Calculations with r2SCAN+rVV10 in the unnamed code give the Young's modulus, bulk modulus, mean nearest-neighbour distance and formation energy of the 8 crystals that contain tantalum shown in the table. The calculations do not establish whether all of these crystals can be made, and some of them exist only on paper.

| crystal | Young's modulus (GPa) | bulk modulus (GPa) | mean nearest-neighbour distance (Å) | formation energy (eV/atom) |
|---|---|---|---|---|
| TaC (zinc blende) | 244 | 240.2 | 2.08 | -0.22 |
| TaC (NiAs type) | 479 | 315.0 | 2.27 | -0.40 |
| TaC (rock salt) | 569 | 346.2 | 2.23 | -0.76 |
| TaAlPb2O6 (Fm-3m) | 266 | 196.9 | 2.10 | -2.50 |
| Ba4TaNbAl2O12 (I4/mmm) | 290 | 176.8 | 2.13 | -3.29 |
| Sr4TaNbAl2O12 (I4/mmm) | 305 | 187.9 | 2.08 | -3.34 |
| Ba2TaAlO6 (Fm-3m) | 275 | 183.4 | 2.14 | -3.38 |
| ScTaO4 (Pnc2) | 208 | 188.8 | 1.95 | -3.52 |

The bulk modulus broadly follows the formation energy: crystals whose formation energy is higher mostly have a higher bulk modulus. Ba4TaNbAl2O12 departs from this: its formation energy is higher than that of ScTaO4 (-3.29 eV/atom against -3.52 eV/atom), yet its bulk modulus is lower (176.8 GPa against 188.8 GPa).

A second deviation occurs between TaC (zinc blende) and TaC (rock salt), where the higher formation energy belongs to TaC (zinc blende) (-0.22 eV/atom against -0.76 eV/atom) but the bulk modulus of TaC (zinc blende), 240.2 GPa, is lower than that of TaC (rock salt), 346.2 GPa. The formation energy averages -3.21 eV/atom among the 5 crystals that contain oxygen and -0.46 eV/atom among the rest. ScTaO4 has the lowest formation energy (-3.52 eV/atom), and TaC (zinc blende) the highest (-0.22 eV/atom).